## A comparison of basal-plane product of resistivity and mean free path, volume per atom and density in crystals of three elements

The table gives calculated values of the basal-plane product of resistivity and mean free path, volume per atom and density for 6 crystals of three elements. The calculations were done in the unnamed code with r2SCAN.

| crystal | structure | basal-plane product of resistivity and mean free path (×10⁻¹⁶ Ω m²) | volume per atom (Å³) | density (g/cm³) |
|---|---|---|---|---|
| RuWN | P4/nmm | 5.795 | 11.5 | 14.39 |
| Ti2VC3 | P-3m1 | 13.558 | 9.7 | 5.22 |
| RuWN | R3m | 10.553 | 11.6 | 14.24 |
| ZrPdTe4 | P-3m1 | 50.780 | 29.3 | 6.70 |
| Zr2Hf2O | P4/mmm | 11.330 | 18.5 | 9.97 |
| TiAl2Mo | I4/mmm | 12.923 | 15.4 | 5.32 |

In most cases, a crystal with a higher density has a smaller basal-plane product of resistivity and mean free path. ZrPdTe4 departs from this tendency: its density is higher than that of Ti2VC3 (6.70 g/cm³ against 5.22 g/cm³), yet its basal-plane product of resistivity and mean free path is larger (50.780 ×10⁻¹⁶ Ω m² against 13.558 ×10⁻¹⁶ Ω m²). Looking at the basal-plane product of resistivity and mean free path, the two ends of the range are ZrPdTe4 with 50.780 ×10⁻¹⁶ Ω m² and RuWN (P4/nmm) with 5.795 ×10⁻¹⁶ Ω m².